## Calculated band gaps for crystals that contain oxygen

This table covers 9 crystals that contain oxygen. Its columns give the band gaps. The numbers come from r2SCAN+rVV10 calculations run in VASP 6.6.1. Before these calculations, the structures were relaxed. The method used for that step was r2SCAN. One column is different from the others. The mean atomic mass comes from the formula, not from the calculations.

| crystal | structure | band gap (eV) | mean atomic mass (u) |
|---|---|---|---|
| LaYAl2O6 | P4/mmm | 3.66 | 37.78 |
| WSiO4 | I4_1md | 0.77 | 45.99 |
| Sr2MnO4 | I4/mmm | 1.06 | 42.02 |
| Ba3ZrNb2O9 | P4/mmm | 0.00 | 55.53 |
| Sc2TaNbO8 | Immm | 2.65 | 40.98 |
| Sr2NbWO6 | P4/m | 0.00 | 54.80 |
| Sr3HfMn2O9 | P4/mmm | 0.00 | 46.35 |
| VGaO2 | R-3m | 0.00 | 38.17 |
| CaMoO4 | I4_1/a | 3.77 | 33.34 |

Some crystals contain strontium. There are 3 of them. On average, their band gap is 0.35 eV. For the others, the average is 1.81 eV. There is a tendency in the table. Crystals with a larger band gap generally show a lower mean atomic mass. It holds for most crystals, but not necessarily for all. Here is one exception. The band gap of WSiO4 is 0.77 eV, and that of VGaO2 is 0.00 eV. So WSiO4 has the larger band gap. But the mean atomic mass of WSiO4 is higher: 45.99 u, compared with 38.17 u for VGaO2.